The table below gives the volumes per atom of 11 crystals that contain strontium, calculated with PBE+U in VASP 6.6.1. The mean atomic mass in the table is not a result of the calculations. It follows directly from the formula.

| crystal | volume per atom (Å³) | mean atomic mass (u) |
|---|---|---|
| SrLiVF6 (P-31c) | 14.3 | 28.8 |
| SrMn2Cr2O8 (C2/m) | 10.9 | 33.0 |
| Sr2GaFeO5 (Fmmm) | 14.1 | 42.3 |
| SrLaMn4O7 (P2_1) | 15.1 | 42.9 |
| SrMn2Sn2O7 (Cmcm) | 17.7 | 45.6 |
| SrLa2Fe2O7 (I4mm) | 13.2 | 49.1 |
| SrHoFe2O5 (P4/nmm) | 13.0 | 49.4 |
| BaSr2Mn2O5 (Immm) | 16.1 | 50.2 |
| SrSmCoO4 (Cmcm) | 12.4 | 51.6 |
| Sr3MnIrO7 (I4mm) | 13.3 | 51.8 |
| Sr3Ta2FeO9 (C2) | 13.4 | 55.0 |

In the table, SrMn2Sn2O7 has the largest volume per atom and SrMn2Cr2O8 the smallest volume per atom, with values of 17.7 Å³ and 10.9 Å³ respectively. The volume per atom does not follow the mean atomic mass in any clear way here. For SrHoFe2O5 and BaSr2Mn2O5, the mean atomic mass hardly differs (49.4 u against 50.2 u), while the volume per atom differs clearly (13.0 Å³ against 16.1 Å³).